### Results on formation energy and band gap for crystals of space group Cm

The table below lists the formation energy and band gap of 14 crystals of space group Cm, as calculated with PBEsol in Quantum ESPRESSO 7.5.

| crystal | formation energy (eV/atom) | band gap (eV) |
|---|---|---|
| SrCaH4C2Cl2O6 | -1.760 | 3.554 |
| Ca4TeSe3 | -1.622 | 2.498 |
| Mg4Te2SeS | -1.044 | 1.801 |
| MgZnCd2S4 | -0.858 | 1.599 |
| Sc3Ga2InN6 | -1.017 | 1.214 |
| HfSiC2 | -0.069 | 0.798 |
| Ga4N3F3 | -1.143 | 0.577 |
| Ge3PbTe4 | -0.141 | 0.479 |
| Tl3Cu5O4 | -0.409 | 0.277 |
| Si7Ge4Sn | 0.068 | 0.148 |
| Co3Ni3As4P2 | -0.401 | 0.000 |
| In2Ag2Sn | 0.036 | 0.000 |
| NbWSi3Ge | -0.432 | 0.000 |
| Ga4In2Sb3N3 | 0.035 | 0.000 |

The formation energy ranges from -1.760 eV/atom for SrCaH4C2Cl2O6 to 0.068 eV/atom for Si7Ge4Sn. Crystals with a larger band gap tend to have a lower formation energy, although the relation is not strict. The comparison of HfSiC2 with NbWSi3Ge runs against this tendency. Although the band gap of HfSiC2 is larger, at 0.798 eV compared with 0.000 eV, its formation energy of -0.069 eV/atom is higher than the -0.432 eV/atom of NbWSi3Ge. A similar departure is observed when MgZnCd2S4 is compared with Ga4N3F3. The band gap is larger for MgZnCd2S4 (1.599 eV) than for Ga4N3F3 (0.577 eV), whereas the formation energy of MgZnCd2S4 (-0.858 eV/atom) is higher than that of Ga4N3F3 (-1.143 eV/atom). Averaged over the 3 crystals that contain silicon, the formation energy is -0.144 eV/atom. For the remaining crystals the mean is -0.757 eV/atom.